### Crystals with the bcc structure: volume per atom and density

We run the unnamed code with r2SCAN on 18 crystals with the bcc structure and report their calculated volume per atom and density in the table.

\begin{tabular}{lrr}
\hline
crystal & volume per atom (Å³) & density (g/cm³) \\
\hline
C & 6.81 & 2.93 \\
Sc & 25.15 & 2.97 \\
Si & 14.13 & 3.30 \\
P & 14.35 & 3.58 \\
Ti & 17.22 & 4.62 \\
I & 35.86 & 5.88 \\
La & 38.46 & 6.00 \\
Ge & 18.76 & 6.43 \\
Se & 20.23 & 6.48 \\
Zr & 22.97 & 6.59 \\
Sn & 26.78 & 7.36 \\
Te & 28.52 & 7.43 \\
Cd & 22.12 & 8.44 \\
Co & 10.96 & 8.93 \\
Lu & 29.49 & 9.85 \\
Bi & 31.06 & 11.17 \\
Tc & 14.39 & 11.20 \\
Pt & 15.46 & 20.95 \\
\hline
\end{tabular}

The density reaches its maximum for Pt (20.95 g/cm³) and its minimum for C (2.93 g/cm³). In this table, the density and the volume per atom show no clear relation.

For every crystal, density is the ratio of mean atomic mass to volume per atom. A factor of 1.6605 converts u per Å³ into g/cm³. Bi and Tc have nearly the same density (11.17 g/cm³ and 11.20 g/cm³) but clearly different values of the volume per atom (31.06 Å³ and 14.39 Å³).